## Computed maximum atomic spin moment and mean nearest-neighbour distance of films that contain gadolinium

Here we gather the calculated maximum atomic spin moment and mean nearest-neighbour distance of 12 films that contain gadolinium. Every value was obtained with PBEsol using VASP.

```
crystal,crystal structure,film,max. spin moment of an atom (μB),mean nearest-neighbour distance (Å)
LiGd(110),CsCl type,5.2 Å,6.938,3.2084
GdZn(110),CsCl type,5.0 Å,6.933,2.9556
GdYGe2(010),Amm2,4.3 Å,6.910,2.7272
GdZnSi(11-20),P-6m2,8.2 Å,6.852,2.5805
GdAg(110),CsCl type,7.7 Å,6.831,3.0586
GdP(001),–,"8 Å, Gd at the surface",6.801,2.7914
Gd2YN3(001),–,"7 Å, Gd at the surface",6.791,2.3653
GdPd3(111),Cu3Au type,7.1 Å,6.787,2.8283
NaGdSeS(11-20),R3m,8.1 Å,6.781,2.6981
Gd2SeO2(11-20),P-3m1,5.8 Å,6.776,2.3521
Gd2BiO2(101),I4/mmm,7.4 Å,6.762,2.3963
GdC2(110),I4/mmm,10.4 Å,6.748,1.6883
```

A general trend links the two properties, in that a larger maximum atomic spin moment usually comes with a larger mean nearest-neighbour distance. A counterexample is provided by GdZnSi(11-20), whose maximum atomic spin moment of 6.852 μB is larger than the 6.787 μB of GdPd3(111), while its mean nearest-neighbour distance (2.5805 Å) is nevertheless smaller than the 2.8283 Å of GdPd3(111).

Likewise, GdYGe2(010) has a larger maximum atomic spin moment than GdAg(110), at 6.910 μB compared with 6.831 μB, and yet the mean nearest-neighbour distance of GdYGe2(010) (2.7272 Å) is smaller than that of GdAg(110) (3.0586 Å). The two ends of the table in maximum atomic spin moment are LiGd(110), with 6.938 μB, and GdC2(110), with 6.748 μB, the former having the largest maximum atomic spin moment and the latter the smallest maximum atomic spin moment.